# Computed volume per atom, density, Poisson's ratio and Young's modulus of crystals of space group Pmmm

I ran SevenNet-l3i5 calculations in SevenNet 0.13.0 for 12 crystals of space group Pmmm, and the table collects the resulting volume per atom, density, Poisson's ratio and Young's modulus.

```
crystal	volume per atom (Å³)	density (g/cm³)	Poisson's ratio	Young's modulus (GPa)
MnFeCo2Ni2Pd2	12.411	9.35	0.3125	182.9
Ti2AlCu	15.132	5.11	0.3583	102.5
CoCuRu2	12.616	10.68	0.3715	182.3
CoCu3	11.597	8.93	0.3637	156.3
HfSiGeSnO8	10.915	6.67	0.2956	260.7
Co2AgIr	13.739	12.63	0.3041	192.7
Al8Co3Ni5	11.957	5.96	0.3553	142.8
Nb3VO8	12.045	5.26	0.3493	160.1
MnCoNiPd	12.711	9.11	0.2978	168.1
BaSrHfTiO6	13.612	6.68	0.2544	239.7
ZrTi2WO8	11.852	5.82	0.3289	206.4
Pd2Pt2SiGe	16.373	11.89	0.4189	79.9
```

Looking at the Poisson's ratio, the range runs from 0.2544 for BaSrHfTiO6 up to 0.4189 for Pd2Pt2SiGe. In most cases, a crystal whose Young's modulus is higher has a Poisson's ratio that is lower. An example that does not fit is CoCuRu2 against Al8Co3Ni5: 182.3 GPa against 142.8 GPa in Young's modulus, but 0.3715 against 0.3553 in Poisson's ratio, so the Poisson's ratio of CoCuRu2 is higher.